This table covers 10 crystals of space group Amm2. It gives their density, formation energy and mean nearest-neighbour distance, calculated with SOGGA. The program was VASP. Unlike the other columns, the mean atomic mass follows from the formula.

```
crystal        density (g/cm³)  formation energy (eV/atom)  mean atomic mass (u)  mean nearest-neighbour distance (Å)
CdCu4HgSn2Te8            6.506                      -0.112                 114.1                                2.605
MnAl2Re3                13.778                      -0.229                 111.3                                2.560
Cu2AuSn                 11.948                      -0.054                 110.7                                2.670
Cu2AgSn                  9.669                      -0.006                  88.4                                2.682
Ni2Pd4Ge3               10.335                      -0.470                  84.6                                2.464
AlWSe3S                  6.383                      -0.361                  80.0                                2.384
NiCu2Sn                  9.621                      -0.134                  76.1                                2.558
Ni5PdGe3                 9.495                      -0.402                  68.6                                2.364
Mn3Al2Re                 9.362                      -0.261                  67.5                                2.440
AlWSeS3                  5.594                      -0.480                  64.3                                2.338
```

There is a positive tendency. Where the mean nearest-neighbour distance is larger, the formation energy is mostly higher too. An exception: Ni2Pd4Ge3 has a larger mean nearest-neighbour distance than AlWSe3S (2.464 Å against 2.384 Å). Its formation energy is lower all the same (-0.470 eV/atom against -0.361 eV/atom).